The table below lists density, mean nearest-neighbour distance and density of states near the Fermi level for 9 crystals that contain aluminium, calculated with r2SCAN+rVV10 in VASP.

```
crystal      structure  density (g/cm³)  mean nearest-neighbour distance (Å)  DOS within 0.2 eV of the Fermi level (states/eV per atom)
Al2SeO2         I4/mmm              4.5                                2.120                                                       0.13
Al2IN            P-6m2              3.9                                2.397                                                       0.15
TaAlRu2         P4/mmm             11.7                                2.653                                                       0.20
AlPd3Bi2Cl2      I-4m2              8.0                                2.698                                                       0.29
Hf2AlN        P6_3/mmc             10.7                                2.404                                                       0.33
Al3AsSeS2           Cm              3.4                                2.309                                                       0.38
TiTaAl2         P4/mmm              7.2                                2.819                                                       0.56
La2AlGa3Ni2       Amm2              6.6                                2.634                                                       0.61
AlNi             P-3m1              5.7                                2.399                                                       0.67
```

Sorting by density roughly sorts by mean nearest-neighbour distance as well, with a higher density usually meaning a larger mean nearest-neighbour distance. TaAlRu2 and TiTaAl2 do not fit the tendency. The density of TaAlRu2 is higher (11.7 g/cm³ against 7.2 g/cm³), while its mean nearest-neighbour distance is smaller (2.653 Å against 2.819 Å).